### Computed density, band gap and lattice parameter a for crystals of space group Fmm2 that contain phosphorus

Calculated values of the density, band gap and lattice parameter a for 6 crystals of space group Fmm2 that contain phosphorus are summarized below. The calculations used PBEsol as implemented in VASP. Only the mean atomic mass is not a computed quantity here, as it is determined by the formula.

<table>
<tr><th>crystal</th><th>density (g/cm³)</th><th>mean atomic mass (u)</th><th>band gap (eV)</th><th>a (Å)</th></tr>
<tr><td>Al2Ga2As3P</td><td>4.210</td><td>56</td><td>1.156</td><td>7.945</td></tr>
<tr><td>CuPd5As2P2</td><td>7.702</td><td>81</td><td>0.000</td><td>7.683</td></tr>
<tr><td>Cu5PdAs2P2</td><td>6.543</td><td>64</td><td>0.000</td><td>7.524</td></tr>
<tr><td>In2B2SbP3</td><td>5.059</td><td>58</td><td>0.000</td><td>6.592</td></tr>
<tr><td>Ca12Bi2Sb3PO3</td><td>4.310</td><td>64</td><td>0.843</td><td>6.550</td></tr>
<tr><td>Al2B2PN3</td><td>3.152</td><td>19</td><td>0.498</td><td>5.960</td></tr>
</table>

A higher density is mostly accompanied by a smaller band gap in this set, though not in every case. Al2Ga2As3P runs against this trend. Its density is higher than that of Al2B2PN3 (4.210 g/cm³ against 3.152 g/cm³), yet its band gap is larger (1.156 eV against 0.498 eV).